## Table of outward shift of the neighbours and defect formation energy for point defects in crystals that contain cadmium

For 14 point defects in crystals that contain cadmium, the outward shift of the neighbours and defect formation energy were calculated with MACE-MPA-0 in MACE 0.3.16 and are given below.

\begin{tabular}{lrrrr}
\hline
crystal & crystal structure & defect & mean outward shift of neighbours (Å) & defect formation energy (eV) \\
\hline
MgZn2CdS4 & P3m1 & S vacancy (next to 1 Cd and 3 Zn), cell of 31 atoms & -0.071 & 3.2 \\
CdTe & wurtzite & Cd vacancy, cell of 35 atoms & -0.170 & 1.4 \\
Al2Cd3SnO8 & Cm & Al vacancy (site 2 of 2), cell of 27 atoms & 0.246 & 10.5 \\
Hf2CdAg & P4mm & Ag-on-Hf antisite (next to 4 Ag and 8 Hf), −1.5\% biaxial strain in the (001) plane, cell of 32 atoms & -0.004 & 1.1 \\
Cd3SeS2 & P3m1 & S vacancy (site 2 of 2), cell of 23 atoms & -0.263 & 2.6 \\
MgCdS2 & R-3m & Mg-on-Cd antisite, cell of 28 atoms & -0.067 & -1.9 \\
In2CdSiAs4 & I-42m & In-on-Si antisite, cell of 32 atoms & 0.207 & 0.2 \\
Al2CdSe4 & spinel & Cd vacancy, cell of 27 atoms & -0.100 & 1.9 \\
Mg2ZnCdO4 & Pm & Mg-on-Zn antisite, cell of 32 atoms & -0.015 & -2.4 \\
CdSnO3 & R-3 & Sn vacancy, cell of 29 atoms & 0.222 & 10.1 \\
ZnCdTe2 & P3m1 & Cd-on-Zn antisite, cell of 36 atoms & 0.143 & -0.1 \\
MgCdCl4 & – & Cd vacancy, sheet, cell of 23 atoms & -0.035 & 4.5 \\
ZnCdO2 & P3m1 & Cd-on-Zn antisite (site 2 of 2), cell of 32 atoms & 0.160 & 0.8 \\
Ti4AlCdC2 & P-6m2 & C-on-Al antisite, cell of 32 atoms & -0.050 & 3.5 \\
\hline
\end{tabular}

Of all entries, the outward shift of the neighbours is largest for the Al vacancy in Al2Cd3SnO8, at 0.246 Å, and smallest for the S vacancy in Cd3SeS2, at −0.263 Å. The outward shift of the neighbours does not follow the defect formation energy in any clear way. The mean outward shift of the neighbours is 0.153 Å for the 4 crystals that contain oxygen and −0.041 Å for all others.

The defects are neutral, and their energies are for atoms exchanged with the pure elements.